Crystals that contain tantalum: Young's modulus, transverse speed of sound, mean nearest-neighbour distance and density

Calculations with SevenNet-l3i5+D3(BJ) in SevenNet gave the Young's modulus, transverse speed of sound, mean nearest-neighbour distance and density of 15 crystals that contain tantalum shown in the table.

```
crystal             structure  Young's modulus (GPa)  transverse speed of sound (km/s)  mean nearest-neighbour distance (Å)  density (g/cm³)
TaNbBi2O8                P2/c                  89.50                             2.125                                 1.95            7.179
TaBi2AsO8                P2/c                  95.41                             2.179                                 1.89            7.354
Ba2TaAlO6              P4/mmm                 251.30                             3.717                                 2.14            7.369
LaTaPb2O6                C2/m                  97.32                             2.013                                 2.14            8.899
ScTaO4                  I-4m2                 135.07                             2.859                                 2.00            6.016
Ba3Ta2O8                 R-3m                  66.36                             1.951                                 2.05            6.489
Y6TaNbO14                C2/m                 216.23                             3.800                                 2.10            5.834
ScTa2AlO8                  P2                 206.69                             3.318                                 1.93            7.089
TaCuO3                   R-3c                 148.01                             2.468                                 1.98            8.753
ScTaPb2O6                Amm2                 126.69                             2.337                                 2.06            8.828
RbNaTa2O6              P4/mmm                 265.44                             3.781                                 2.16            7.314
KTaO3        cubic perovskite                 289.84                             4.104                                 2.17            6.904
Li4TaNb3O12                R3                 132.15                             3.106                                 1.93            5.257
LaTaSn2O6                C2/m                 110.25                             2.468                                 2.10            6.967
LaMg2TaO6                C2/m                 108.83                             2.644                                 2.01            5.746
```

Crystals with a higher transverse speed of sound tend to have a higher Young's modulus. Li4TaNb3O12 departs from the tendency relative to TaCuO3: transverse speed of sound 3.106 km/s against 2.468 km/s, Young's modulus 132.15 GPa against 148.01 GPa. Its Young's modulus is thus lower although its transverse speed of sound is higher.

The tendency also fails for LaMg2TaO6 relative to ScTaPb2O6. With transverse speed of sound values of 2.644 km/s and 2.337 km/s, LaMg2TaO6 has the higher transverse speed of sound, whereas its Young's modulus of 108.83 GPa is lower than the value of 126.69 GPa for ScTaPb2O6. The largest value of transverse speed of sound belongs to KTaO3 (4.104 km/s), the smallest to Ba3Ta2O8 (1.951 km/s).